The following table collects calculated values of the mean nearest-neighbour distance, formation energy and net spin moment per atom for 6 crystals of three elements. Each value was obtained with PBE, as implemented in GPAW.

| crystal | structure | mean nearest-neighbour distance (Å) | formation energy (eV/atom) | net moment per atom (μB) |
|---|---|---|---|---|
| MnPdSb | I-4m2 | 2.699 | -0.194 | 0.00 |
| K2ReCl6 | Fm-3m | 2.632 | -1.335 | 0.33 |
| LaFeSe3 | cubic perovskite | 2.623 | -0.856 | 0.58 |
| Fe5CoTe6 | P-3m1 | 2.603 | 0.039 | 0.87 |
| Fe2Co3Ni | P3m1 | 2.497 | 0.040 | 1.78 |
| HfFe2O4 | spinel | 2.027 | -1.825 | 1.14 |

The mean nearest-neighbour distance ranges from 2.027 Å for HfFe2O4 to 2.699 Å for MnPdSb. In general, the net spin moment per atom falls as the mean nearest-neighbour distance rises, though not in every case. The tendency does not hold for Fe2Co3Ni and HfFe2O4: Fe2Co3Ni has the larger mean nearest-neighbour distance, 2.497 Å against 2.027 Å, but a larger net spin moment per atom, 1.78 μB against 1.14 μB.